## Calculated mean nearest-neighbour distance, surface energy and work function for a set of films with (010) faces

The table lists 11 films with (010) faces. For each, the mean nearest-neighbour distance, surface energy and work function come from PBEsol calculations run in Quantum ESPRESSO.

| crystal | crystal structure | film | mean nearest-neighbour distance (Å) | surface energy (J/m²) | work function (eV) |
|---|---|---|---|---|---|
| Zr4HfN5(010) | Immm | 9.1 Å | 2.194 | 1.7 | 2.193 |
| Zr6CN5(010) | Cmmm | 6.9 Å | 2.225 | 1.5 | 2.468 |
| TiVS2(010) | Pmc2_1 | 11.6 Å | 2.320 | 1.8 | 2.985 |
| Ti2SiGe(010) | P-6m2 | 7.0 Å | 2.440 | 1.7 | 3.475 |
| Ti3MoN2(010) | Imm2 | 6.2 Å | 1.997 | 2.1 | 3.605 |
| HfTiC(010) | Cmmm | 3.8 Å | 2.140 | 2.7 | 3.824 |
| HfWO4(010) | Pmmm | 3.4 Å | 1.986 | 1.3 | 4.644 |
| Pt2SiGe(010) | Pmc2_1 | 12.0 Å | 2.405 | 2.0 | 4.729 |
| ScAl2In3N6(010) | C2/m | 14.1 Å | 2.086 | 2.3 | 4.759 |
| PdPtSi2(010) | Pmc2_1 | 12.0 Å | 2.397 | 2.2 | 4.821 |
| WMo2(010) | Fmmm | 6.7 Å | 2.656 | 3.3 | 4.863 |

WMo2(010) has the largest work function in the table (4.863 eV). The smallest work function belongs to Zr4HfN5(010) (2.193 eV). On the whole, the surface energy is higher where the work function is larger. Compare HfWO4(010) with TiVS2(010): work function 4.644 eV against 2.985 eV, surface energy 1.3 J/m² against 1.8 J/m². The work function of HfWO4(010) is larger, and still its surface energy is lower. The work function of PdPtSi2(010) is 4.821 eV, that of WMo2(010) 4.863 eV, almost equal. Their surface energies differ clearly, 2.2 J/m² against 3.3 J/m². Averaged over the 4 crystals that contain nitrogen, the work function is 3.256 eV, against 4.192 eV for the rest.